This table holds calculated values, not measured ones: the work function, surface energy and mean nearest-neighbour distance of 9 films with (100) faces, obtained with LDA in CP2K.

| crystal | crystal structure | film | work function (eV) | surface energy (J/m²) | mean nearest-neighbour distance (Å) |
|---|---|---|---|---|---|
| CuSe2(100) | Pnnm | 12.4 Å | 5.08 | 0.653 | 2.38 |
| TiNiSi2(100) | Pmn2_1 | 3.8 Å | 4.71 | 1.852 | 2.32 |
| Bi2SO2(100) | I4/mmm | 5.7 Å | 4.52 | 1.035 | 2.36 |
| Al2Ni(100) | C2/m | 19.2 Å | 4.47 | 1.325 | 2.44 |
| Al6Ga(100) | C2/m | 4.7 Å | 4.21 | 1.035 | 2.74 |
| ZrTiSi2(100) | Pmn2_1 | 7.5 Å | 4.00 | 2.214 | 2.47 |
| LaNi2Ge2(100) | I4/mmm | 4.2 Å | 3.97 | 1.547 | 2.39 |
| CaGeBP(100) | P4/nmm | 8.0 Å | 3.86 | 0.809 | 2.17 |
| Ca2ZnN2(100) | I4/mmm | 5.3 Å | 3.56 | 1.632 | 1.99 |

In this table I see no clear relation between the work function and the mean nearest-neighbour distance. I find the largest mean nearest-neighbour distance for Al6Ga(100), 2.74 Å, and the smallest for Ca2ZnN2(100), 1.99 Å.